This log entry collects the change in volume per atom, distance to the site's neighbours and substitution energy of 6 point defects in crystals that contain strontium, calculated at the PET-OMAD-S level in UPET.

```
crystal     crystal structure                      defect  change in volume (%)  mean distance to neighbours (Å)  substitution energy (eV)
SrAg2Si2               I4/mmm  As-doped, cell of 25 atoms                 0.801                           2.3969                      −0.5
SrCaCu2Sb2              P-3m1  Pt-doped, cell of 24 atoms                 0.660                           2.6280                      −0.5
Sr3Ca2O5                 C2/m  Ba-doped, cell of 30 atoms                 1.795                           2.6282                       0.9
SrCd2As2                P-3m1  Cu-doped, cell of 30 atoms                −1.530                           2.6347                       0.8
SrPb3Se2S2               R-3m   K-doped, cell of 32 atoms                 0.014                           3.1492                       2.0
SrAlAg2Sb                I4mm  La-doped, cell of 25 atoms                −0.778                           3.5191                      −0.5
```

Range of change in volume per atom: from −1.530 % for Cu-doped SrCd2As2 up to 1.795 % for Ba-doped Sr3Ca2O5. Crystals with a larger change in volume per atom tend to have a smaller distance to the site's neighbours, though not in every case. An exception is Ba-doped Sr3Ca2O5 against As-doped SrAg2Si2. Its change in volume per atom is larger (1.795 % against 0.801 %), yet its distance to the site's neighbours is larger (2.6282 Å against 2.3969 Å).

All defects are taken as neutral. Energies refer to atoms exchanged with the pure elements.